This table reports calculated density and lattice parameter a for 14 crystals of space group P-4m2. The calculations used BEEF-vdW in VASP 6.6.1.

| crystal | density (g/cm³) | a (Å) |
|---|---|---|
| InCuSe2 | 5.347 | 4.21 |
| TaPt2Mo5 | 13.520 | 5.03 |
| TiPt2Mo5 | 12.019 | 5.02 |
| AlGaIn2P4 | 3.953 | 4.05 |
| GaInAs2 | 5.120 | 4.24 |
| CuInS2 | 4.512 | 4.00 |
| Pt2WMo5 | 13.793 | 5.01 |
| AlGaIn2Sb4 | 4.980 | 4.58 |
| AlGaIn2As4 | 4.821 | 4.24 |
| TlCuS2 | 5.821 | 4.08 |
| ZrSnO4 | 6.336 | 3.62 |
| NbPt2Mo5 | 12.417 | 5.05 |
| TaPt2W5 | 18.972 | 5.07 |
| Ta5Pt2W | 17.726 | 5.18 |

In most cases, the lattice parameter a is larger where the density is higher. Comparing ZrSnO4 with AlGaIn2As4 gives a counterexample. The density of ZrSnO4 (6.336 g/cm³) exceeds that of AlGaIn2As4 (4.821 g/cm³), while the lattice parameter a of ZrSnO4 (3.62 Å) is smaller than that of AlGaIn2As4 (4.24 Å). Another exception is found in TlCuS2 relative to AlGaIn2Sb4: the density is higher for TlCuS2 (5.821 g/cm³ versus 4.980 g/cm³), whereas the lattice parameter a is smaller for TlCuS2 (4.08 Å versus 4.58 Å).